The table below lists the maximum atomic spin moment, density of states near the Fermi level, density and mean nearest-neighbour distance of 6 crystals of two elements, all of which I calculated with PBEsol in GPAW.

```
crystal   structure  max. spin moment of an atom (μB)  DOS within 0.2 eV of the Fermi level (states/eV per atom)  density (g/cm³)  mean nearest-neighbour distance (Å)
Ni4N          Pm-3m                              0.66                                                      1.535            8.304                                 1.99
Mn3Ga         Pm-3n                              0.30                                                      1.428            8.659                                 2.31
FeCo         P2_1/m                              2.55                                                      0.902            8.644                                 2.40
TiCo3    Cu3Au type                              0.99                                                      1.327            8.299                                 2.51
CoRu7          Cmmm                              1.70                                                      1.542           11.787                                 2.58
FePt       I4_1/amd                              2.83                                                      0.878           15.395                                 2.65
```

- I find the largest mean nearest-neighbour distance for FePt and the smallest for Ni4N, at 2.65 Å and 1.99 Å respectively.
- A larger mean nearest-neighbour distance mostly goes with a larger maximum atomic spin moment in this table.
- The maximum atomic spin moment of Mn3Ga is smaller than that of Ni4N (0.30 μB against 0.66 μB), even though Mn3Ga has the larger mean nearest-neighbour distance (2.31 Å against 1.99 Å).